Defect formation energy and maximum gap near the Fermi level in point defects in crystals that contain selenium

With PBE+D3(BJ) in GPAW, we calculate the defect formation energy and maximum gap near the Fermi level of 17 point defects in crystals that contain selenium and list them below.

| crystal | crystal structure | defect | defect formation energy (eV) | max. gap near the Fermi level (eV) |
|---|---|---|---|---|
| W2SeS3 | P3m1 | S-on-Se antisite (site 1 of 2), cell of 36 atoms | -0.664 | 0.694 |
| Mo2TeSe2S | P3m1 | Te-on-S antisite, +1.6% biaxial strain in the (0001) plane, cell of 24 atoms | 0.847 | 0.348 |
| Mo2TeSe3 | P3m1 | Se-on-Mo antisite (next to 6 Se), cell of 24 atoms | 4.693 | 0.256 |
| ZrHfSe2S2 | P3m1 | Zr vacancy, cell of 23 atoms | 6.523 | 0.759 |
| GaSe | R3m | Se-on-Ga antisite (site 2 of 2), cell of 28 atoms | 1.685 | 0.621 |
| Hf3SeS5 | Cm | Hf vacancy (next to 4 S and 2 Se), cell of 26 atoms | 6.777 | 0.959 |
| GaInSe2 | P-6m2 | In-on-Ga antisite, cell of 32 atoms | 0.162 | 0.440 |
| ZrSn3Se5S3 | Pm | Se interstitial, cell of 25 atoms | 0.732 | 0.465 |
| Mo2TeSeS2 | P3m1 | Se-on-Te antisite, cell of 24 atoms | -0.838 | 0.348 |
| In2SeS | R3m | Se vacancy, cell of 27 atoms | 1.986 | 0.862 |
| Ga2SeS | P-6m2 | Ga vacancy (next to 1 Ga and 3 S), cell of 31 atoms | 3.239 | 0.488 |
| W4Se3S5 | P3m1 | Se vacancy (site 2 of 3), cell of 35 atoms | 2.828 | 0.444 |
| WSe2 | P6_3/mmc | F interstitial, cell of 25 atoms | 0.111 | 0.862 |
| WMoSe4 | P-6m2 | Mo vacancy, +0.75% biaxial strain in the (0001) plane, cell of 23 atoms | 5.329 | 0.226 |
| HfSnSe2S2 | Pm | Se-on-Sn antisite, cell of 24 atoms | 1.373 | 0.387 |
| ZrHfSe3S | P3m1 | Zr vacancy, cell of 23 atoms | 6.538 | 0.468 |
| WTeSe | P-6m2 | Se-on-W antisite (next to 6 Se), cell of 24 atoms | 3.984 | 0.257 |

Here the maximum gap near the Fermi level gives no clear guide to the defect formation energy.